## Values of volume per atom and Poisson's ratio for a set of crystals of three elements

All values in the table come from SevenNet-0 calculations in SevenNet, and they cover the volume per atom and Poisson's ratio of 8 crystals of three elements.

```
crystal  structure  volume per atom (Å³)  Poisson's ratio
NiCuRu        P3m1                 12.31           0.3657
KAlTe2        P3m1                 39.68           0.3956
MnCo3B4         Pm                  7.86           0.3593
MnFeNi          Cm                 10.65           0.3349
CdSnF4        R-3m                 15.20           0.4121
ZrAu7Pt       Imm2                 18.12           0.4576
Sc4GaN5       Immm                 11.12           0.2677
NbSiC2       P-4m2                 12.38           0.3597
```

The highest Poisson's ratio belongs to ZrAu7Pt (0.4576), while Sc4GaN5 has the lowest (0.2677). Broadly speaking, a crystal with a higher Poisson's ratio also has a larger volume per atom, but the pattern is not strict. Against this, MnCo3B4 has a higher Poisson's ratio than Sc4GaN5 (0.3593 against 0.2677), while its volume per atom is smaller: 7.86 Å³ against 11.12 Å³.